For 6 crystals of two elements, the Fermi velocity and density of states near the Fermi level were calculated with PBEsol+SOC, using FLEUR, and the results are collected in the table. Structural relaxation was not part of these runs. It had been done before, with LDA. Unlike the other columns, the mean atomic mass needs no calculation. It is fixed by the chemical formula.

| crystal | structure | mean Fermi velocity (×10⁵ m/s) | mean atomic mass (u) | DOS within 0.2 eV of the Fermi level (states/eV per atom) |
|---|---|---|---|---|
| MoAs | NiAs type | 5.32 | 85 | 0.49 |
| MoP | NiAs type | 6.12 | 63 | 0.41 |
| MoN | NiAs type | 7.13 | 55 | 0.46 |
| Al2Ru | antifluorite | 7.74 | 52 | 0.40 |
| Al2Au | antifluorite | 10.44 | 84 | 0.29 |
| Al2Cu | antifluorite | 11.48 | 39 | 0.27 |

In the density of states near the Fermi level column, the top value is found for MoAs and the bottom value for Al2Cu, 0.49 states/eV per atom and 0.27 states/eV per atom respectively. In most pairs of crystals, the one with the higher density of states near the Fermi level has the lower Fermi velocity.

The density of states near the Fermi level of MoN is higher than that of MoP, 0.46 states/eV per atom compared with 0.41 states/eV per atom, and still its Fermi velocity is higher: 7.13 ×10⁵ m/s for MoN, 6.12 ×10⁵ m/s for MoP. Replacing one element by the next in its group, as in MoN 0.46 states/eV per atom, MoP 0.41 states/eV per atom, MoAs 0.49 states/eV per atom, changes the density of states near the Fermi level without a consistent direction. The 3 crystals that contain molybdenum have a mean density of states near the Fermi level of 0.45 states/eV per atom, the others one of 0.32 states/eV per atom.